Computed values of band gaps for crystals that contain bromine

Listed in the table are the band gaps of 8 crystals that contain bromine, computed with HSE06@PBE using the GPAW code. The structures themselves come from an earlier relaxation with PBEsol, not from the method used for the properties. The mean atomic mass, by contrast, is not a result of the calculations. It can be found from the formula. Calculations of this kind do not tell us whether all of these crystals can actually be made, and some of them exist only on paper.

| crystal | structure | band gap (eV) | mean atomic mass (u) |
|---|---|---|---|
| Li2H4BrClO2 | P2_1/m | 6.4 | 16.5 |
| Li4H8IBr2ClO4 | Pm | 5.3 | 21.1 |
| Na2IBr | P4/mmm | 4.8 | 63.2 |
| NaMgHBr2 | Pmmm | 4.8 | 41.6 |
| CsKAg4IBrCl4 | Pm | 3.4 | 79.3 |
| Cs2AlInBr4Cl2 | I4/mmm | 2.7 | 79.8 |
| K2PtBr6 | P4/mnc | 2.4 | 83.6 |
| Cs2SnI3Br3 | Fmm2 | 1.1 | 111.7 |

At one end of the range is Li2H4BrClO2, whose band gap is largest in the table at 6.4 eV, and at the other end is Cs2SnI3Br3, whose band gap is smallest, at 1.1 eV. The band gap runs against the mean atomic mass here. In most pairs of crystals, the one with the higher mean atomic mass has the smaller band gap. Taking the mean band gap of the 3 crystals that contain hydrogen gives 5.5 eV, and the same mean for all the others gives 2.9 eV.